## Crystals that contain hafnium: mean nearest-neighbour distance and density

The following table gives mean nearest-neighbour distance and density for 14 crystals that contain hafnium. These are calculated values, obtained with VASP at the r2SCAN level. The mean atomic mass is not a calculated result: it follows directly from the chemical formula.

| crystal | structure | mean atomic mass (u) | mean nearest-neighbour distance (Å) | density (g/cm³) |
|---|---|---|---|---|
| Hf3Ta3C2N | P3 | 124.04 | 2.203 | 14.08 |
| HfTa2MoC4 | R3m | 85.55 | 2.227 | 12.66 |
| Hf4TiNbN6 | P3m1 | 78.23 | 2.216 | 11.73 |
| Hf2NbPb3O9 | P4/mmm | 81.03 | 2.202 | 9.76 |
| HfTiCN | Cm | 63.09 | 2.171 | 9.52 |
| HfTi2N3 | P-3m1 | 52.71 | 2.160 | 8.54 |
| HfV2H4 | I4_1/a | 40.63 | 1.822 | 8.35 |
| ZrHfTi2N4 | P2/m | 52.68 | 2.155 | 8.12 |
| ZrHfTi2N4 | I4/mmm | 52.68 | 2.195 | 8.10 |
| SrHf2SnO6 | P4/mmm | 65.93 | 2.220 | 7.92 |
| HfTi3NbN5 | Imm2 | 48.50 | 2.145 | 7.87 |
| HfTi3NbN5 | I4mm | 48.50 | 2.124 | 7.85 |
| HfVO4 | P-42_1m | 48.90 | 1.947 | 7.34 |
| ZrHfMo2Si4 | Pmm2 | 71.74 | 2.560 | 7.28 |

Of the crystals listed, ZrHfMo2Si4 has the largest mean nearest-neighbour distance (2.560 Å) and HfV2H4 the smallest (1.822 Å). Crystals whose mean nearest-neighbour distance is larger mostly show a higher mean atomic mass as well. ZrHfMo2Si4 and Hf3Ta3C2N are an exception: the mean nearest-neighbour distance of ZrHfMo2Si4 is larger (2.560 Å against 2.203 Å), but its mean atomic mass of 71.74 u is lower than that of Hf3Ta3C2N (124.04 u). A similar mean nearest-neighbour distance does not guarantee a similar mean atomic mass. Hf3Ta3C2N (2.203 Å) and Hf2NbPb3O9 (2.202 Å) have mean atomic masses of 124.04 u and 81.03 u respectively.